Point defects in crystals that contain molybdenum: substitution energy, distance to the site's neighbours, change in volume per atom and density of states near the Fermi level

Listed here are 6 point defects in crystals that contain molybdenum together with their substitution energy, distance to the site's neighbours, change in volume per atom and density of states near the Fermi level, each obtained from a PBE+D3(BJ) calculation in the unnamed code.

| crystal | crystal structure | defect | substitution energy (eV) | mean distance to neighbours (Å) | change in volume (%) | DOS within 0.4 eV of the Fermi level (states/eV per atom) |
|---|---|---|---|---|---|---|
| Ta2Mo2Te3S5 | Cm | P-doped, cell of 24 atoms | 2.0 | 2.45 | -1.0 | 0.51 |
| TiTaMo2S8 | Pmm2 | As-doped, cell of 48 atoms | 2.0 | 2.73 | 0.3 | 0.51 |
| NbMoSe2S2 | P-6m2 | As-doped, cell of 24 atoms | 1.5 | 2.65 | -0.8 | 0.43 |
| TiPdMoS6 | Cm | As-doped, cell of 27 atoms | 1.1 | 2.70 | 0.0 | 0.28 |
| W3MoTe4S4 | Pm | P-doped, cell of 24 atoms | 1.1 | 2.42 | -1.2 | 0.27 |
| ReMo3S8 | Pmm2 | V-doped, cell of 24 atoms | -0.5 | 2.34 | -2.0 | 0.25 |

On the whole, the density of states near the Fermi level follows the substitution energy. Where the substitution energy is higher, the density of states near the Fermi level is usually higher too. All defects are treated as neutral, with energies given for atoms exchanged with the pure elements.